### Grüneisen parameter and Poisson's ratio of crystals of two elements, calculated values

Using Quantum ESPRESSO with LDA, the Grüneisen parameter and Poisson's ratio were calculated for 12 crystals of two elements, and the results are collected below.

\begin{tabular}{lrrr}
\hline
crystal & structure & Grüneisen parameter at 300 K & Poisson's ratio \\
\hline
AlNi & CsCl type & 2.0 & 0.31 \\
AlRh & CsCl type & 2.0 & 0.30 \\
NbC & rock salt & 1.9 & 0.23 \\
ScS & rock salt & 1.8 & 0.28 \\
Al2Ru & Fddd & 1.7 & 0.25 \\
LaSe & rock salt & 1.6 & 0.31 \\
LaS & rock salt & 1.5 & 0.30 \\
LaP & rock salt & 1.4 & 0.26 \\
Li2O & antifluorite & 1.3 & 0.17 \\
Li2S & antifluorite & 1.2 & 0.19 \\
GeC & zinc blende & 0.8 & 0.18 \\
Si3C5 & P-43m & 0.8 & 0.16 \\
\hline
\end{tabular}

The 3 crystals that contain carbon have a mean Poisson's ratio of 0.19, compared with 0.26 for the rest. As a rule, though not without exception, the crystals with a higher Poisson's ratio also show a larger Grüneisen parameter. The tendency does not hold for LaS compared with NbC. Although the Poisson's ratio of LaS is higher, 0.30 as opposed to 0.23, its Grüneisen parameter of 1.5 is smaller than the 1.9 of NbC. LaSe and AlRh also do not follow the trend. The Poisson's ratio is higher for LaSe (0.31) than for AlRh (0.30), while the Grüneisen parameter of LaSe (1.6) is smaller than that of AlRh (2.0).